The table lists mean nearest-neighbour distance and surface energy for 16 films that contain tellurium, calculated with PET-OMAD-S in UPET 0.3.1.

\begin{tabular}{lrrrr}
\hline
crystal & crystal structure & film & mean nearest-neighbour distance (Å) & surface energy (J/m²) \\
\hline
Hg5Te4S(100) & Imm2 & 4.5 Å & 2.642 & 0.1 \\
InTe(001) & rock salt & 6.3 Å & 2.962 & 0.2 \\
Na2CdSnTe4(100) & I-42m & 12.3 Å & 2.932 & 0.2 \\
Hg6Te5Se(010) & Cm & 6.8 Å & 2.727 & 0.2 \\
TaTe4(110) & P4/mcc & 9.2 Å & 2.829 & 0.2 \\
Au2SnTe3(100) & Imm2 & 9.1 Å & 2.689 & 0.2 \\
BiSb3Te4S2(010) & Cm & 4.2 Å & 2.627 & 0.2 \\
HgCdTe2(11-20) & R3m & 7.1 Å & 2.772 & 0.2 \\
ZnCd2Hg2Te5(11-20) & R3m & 6.9 Å & 2.720 & 0.2 \\
GaIn2Te2Se(11-20) & P3m1 & 4.2 Å & 2.727 & 0.2 \\
Ge2SnTe2Se(11-20) & P3m1 & 8.4 Å & 2.716 & 0.3 \\
GaAgTeSe(010) & Cc & 12.9 Å & 2.510 & 0.3 \\
Sb4Te3Se3(010) & C2/m & 8.3 Å & 2.681 & 0.3 \\
Tl2SnPbTe4(100) & C2/m & 22.2 Å & 3.079 & 0.3 \\
GaCuTe2(110) & I-42d & 4.3 Å & 2.529 & 0.3 \\
SrTe(110) & rock salt & 9.4 Å & 3.199 & 0.6 \\
\hline
\end{tabular}

Of all entries, SrTe(110) has the largest mean nearest-neighbour distance at 3.199 Å, while GaAgTeSe(010) has the smallest at 2.510 Å. This table shows no consistent relation between the mean nearest-neighbour distance and the surface energy.